What follows is a table of volume per atom and formation energy for 10 crystals of space group Fm-3m that contain chlorine, computed with VASP 6.6.1 at the PBE+U level. The mean atomic mass is included for reference and comes from the formula, not from the calculations.

```
crystal,volume per atom (Å³),mean atomic mass (u),formation energy (eV/atom)
Cs2RbGdCl6,39.4,72.12,-2.53
Cs2NaGdCl6,33.0,65.88,-2.53
Cs2LiGdCl6,30.4,64.27,-2.52
Cs3GdCl6,42.4,76.87,-2.51
Rb2LiGdCl6,29.2,54.78,-2.48
Rb2NaGdCl6,32.0,56.39,-2.48
K2LiGdCl6,28.5,45.51,-2.45
K2NaGdCl6,31.4,47.11,-2.44
Cs2GdAgCl6,32.4,74.36,-2.24
Rb2GdAgCl6,31.6,64.88,-2.20
```

Of all entries, Cs3GdCl6 has the largest volume per atom, at 42.4 Å³, while K2LiGdCl6 has the smallest volume per atom, at 28.5 Å³. In general, the volume per atom follows the mean atomic mass: where the mean atomic mass is higher, the volume per atom is usually larger too. Set against Rb2NaGdCl6, Cs2LiGdCl6 breaks the pattern: with 64.27 u its mean atomic mass is higher than the 56.39 u of Rb2NaGdCl6, but with 30.4 Å³ its volume per atom is smaller than the 32.0 Å³ of Rb2NaGdCl6. The volume per atom increases throughout the series K2LiGdCl6 28.5 Å³, Rb2LiGdCl6 29.2 Å³, Cs2LiGdCl6 30.4 Å³, in which only one element changes, going down its group.